## Computed distance to the site's neighbours and change in volume per atom for point defects in crystals that contain tungsten

Below are 10 point defects in crystals that contain tungsten. For each one the table gives the distance to the site's neighbours and change in volume per atom, as calculated with PET-OMat-S in UPET 0.3.1.

| crystal | crystal structure | defect | mean distance to neighbours (Å) | change in volume (%) |
|---|---|---|---|---|
| W2Mo2Si5Ge3 | Amm2 | 25% Sn | 2.8001 | 4.42 |
| Al5W | P6_322 | In-doped, cell of 36 atoms | 2.8557 | 1.44 |
| Ta2W3Mo2 | Fmm2 | 16.7% Nb | 2.7851 | 0.83 |
| NbWSi4 | C2/m | 4.17% Ga | 2.6899 | 0.59 |
| TaW2Si6 | C2/m | Hf-doped, cell of 45 atoms | 2.7172 | 0.57 |
| HfWN2 | P-6m2 | 25% Zr | 2.3403 | 0.53 |
| TaW2MoN4 | Amm2 | 25% C | 2.2081 | 0.49 |
| Hf2WMoO10 | Cm | Nb-doped, cell of 28 atoms | 2.0359 | 0.28 |
| WN | wurtzite | 12.5% Ti | 2.0397 | -0.24 |
| WSiC2 | P3m1 | V-doped, cell of 32 atoms | 1.9808 | -0.61 |

For distance to the site's neighbours, the extremes are In-doped Al5W (2.8557 Å), with the largest value, and V-doped WSiC2 (1.9808 Å), with the smallest value. In most cases, the crystals with a larger change in volume per atom also show a larger distance to the site's neighbours. Exceptions exist. Take W2Mo2Si5Ge3 with 25% Sn: its change in volume per atom, 4.42 %, is larger than that of In-doped Al5W, 1.44 %. Yet its distance to the site's neighbours, 2.8001 Å, is smaller than that of In-doped Al5W, 2.8557 Å. Splitting the table, the 3 entries that contain nitrogen come out at a mean distance to the site's neighbours of 2.1960 Å, compared with 2.5521 Å for the remainder.